Recorded below are the mean nearest-neighbour distance and surface energy of 14 films with (100) faces that contain phosphorus. Every value was calculated with PET-MAD-S 1.6 using UPET.

| crystal | crystal structure | film | mean nearest-neighbour distance (Å) | surface energy (J/m²) |
|---|---|---|---|---|
| In3AsP2(100) | I4/mmm | 7.8 Å | 2.628 | 0.63 |
| GaIn4As3P2(100) | Imm2 | 8.5 Å | 2.528 | 0.63 |
| Ca4P2O(100) | I4/mmm | 9.0 Å | 2.528 | 0.95 |
| ZrVP(100) | Pnma | 13.1 Å | 2.499 | 2.48 |
| WP(100) | Pnma | 8.5 Å | 2.438 | 2.48 |
| NbPSe(100) | Immm | 5.1 Å | 2.431 | 1.19 |
| Al5As4P(100) | Imm2 | 8.0 Å | 2.398 | 0.85 |
| In2CuPS2(100) | I-4m2 | 8.0 Å | 2.389 | 0.60 |
| Al3Ga2As2P3(100) | Imm2 | 7.9 Å | 2.357 | 0.86 |
| ZrCuSiP(100) | P4/nmm | 3.6 Å | 2.354 | 1.55 |
| AlGa2P3(100) | Imm2 | 11.7 Å | 2.339 | 0.93 |
| AlBP2(100) | C2/m | 17.6 Å | 1.996 | 0.70 |
| TaPO5(100) | P4/nmm | 12.9 Å | 1.614 | 1.43 |
| AlB2PN2(100) | Imm2 | 3.8 Å | 1.523 | 2.39 |

Ordering the crystals by mean nearest-neighbour distance does not bring the surface energy into any recognisable order.